Using HSEsol in VASP, the ionisation energy and minimum direct gap were calculated for 9 films with (010) faces, and these values make up the table below. These calculations start from crystal structures which had been relaxed with HSE06 beforehand.

| crystal | crystal structure | film | ionisation energy (eV) | minimum direct gap (eV) |
|---|---|---|---|---|
| Sr2MgSb2(010) | Cmc2_1 | 8.8 Å | 3.4 | 1.3 |
| KTlO(010) | C2/m | 7.2 Å | 4.1 | 2.1 |
| Mg6Se5S(010) | C2/m | 5.7 Å | 5.1 | 1.0 |
| Al4Sb2AsP(010) | Cm | 4.1 Å | 5.9 | 2.5 |
| Al4GaAsP4(010) | Cm | 5.8 Å | 6.0 | 1.2 |
| InAlN2(010) | Pna2_1 | 6.6 Å | 6.2 | 2.4 |
| CaAl2O4(010) | P2_1/m | 5.7 Å | 6.4 | 5.2 |
| Ga2O3(010) | Pbcn | 5.0 Å | 7.6 | 2.9 |
| NbAlO4(010) | P2_12_12 | 4.9 Å | 7.7 | 4.2 |

The ionisation energy ranges from 3.4 eV for Sr2MgSb2(010), which has the lowest ionisation energy, up to 7.7 eV for NbAlO4(010), which has the highest ionisation energy. There is a tendency in the table for a larger minimum direct gap to go together with a higher ionisation energy, even if not every crystal fits it. An example that breaks the trend is Sr2MgSb2(010), whose minimum direct gap of 1.3 eV is larger than the 1.0 eV of Mg6Se5S(010), but whose ionisation energy of 3.4 eV is lower than the 5.1 eV of Mg6Se5S(010). The crystals KTlO(010) and Al4GaAsP4(010) break the pattern as well, since KTlO(010) combines the larger minimum direct gap of the two (2.1 eV vs. 1.2 eV) with a lower ionisation energy (4.1 eV vs. 6.0 eV).